Using CP2K 2026.2 with PBE, we computed the maximum atomic spin moment and electron affinity of 9 single layers. The table gives the values. Structure relaxation had been done in advance, with PBEsol.

| crystal | max. spin moment of an atom (μB) | electron affinity (eV) |
|---|---|---|
| VTe2 | 1.4 | 4.76 |
| MgNiCl4 | 1.5 | 5.44 |
| NiHgCl4 | 1.5 | 5.36 |
| CdNiCl4 | 1.5 | 5.38 |
| NiI2O8 | 1.5 | 6.68 |
| NiCl2O8 | 1.6 | 6.04 |
| CrPS4 | 3.1 | 5.02 |
| CrGeTe3 | 3.5 | 4.47 |
| MnNiCl4 | 4.8 | 5.47 |

In this table, the electron affinity and the maximum atomic spin moment showed no clear relation to each other. With almost equal electron affinities (5.44 eV and 5.47 eV), MgNiCl4 and MnNiCl4 still came out with clearly different maximum atomic spin moments, 1.5 μB and 4.8 μB.